### Elastic constant C44, shear modulus and elastic constant C12 of crystals that contain nickel

We calculated the elastic constant C44, shear modulus and elastic constant C12 of 11 crystals that contain nickel with MACE-MPA-0, using MACE. The results are summarized in the table.

```
crystal	structure	C44 (GPa)	shear modulus (GPa)	C12 (GPa)
Fe3Co4Ni5	P4/mmm	119	82.7	160
Zr4NiPt3Ge4	R3m	54	57.3	127
Co2NiPt	P4/mmm	140	115.5	161
Fe5NiRh4	P4/m	108	51.0	126
NiRhRu2	P3m1	109	136.9	181
GdAl3Ni	I4mm	55	50.0	37
MnNi2Pd	I-4m2	92	69.5	145
ZnInNiBi	P3m1	28	25.1	41
NiCu3	Cu3Au type	93	54.2	123
ZnNi3C	Pm-3m	51	69.5	110
Ti3AlNi4	Im-3m	61	23.7	139
```

As a rule, the elastic constant C12 is higher where the shear modulus is higher, though the trend is not strict. For ZnNi3C and Ti3AlNi4, the relation is reversed. The shear modulus of ZnNi3C is higher (69.5 GPa against 23.7 GPa), but its elastic constant C12 is lower (110 GPa against 139 GPa). A similar shear modulus does not mean a similar elastic constant C12. For Fe5NiRh4 and GdAl3Ni, the shear modulus is 51.0 GPa and 50.0 GPa, while the elastic constant C12 is 126 GPa and 37 GPa.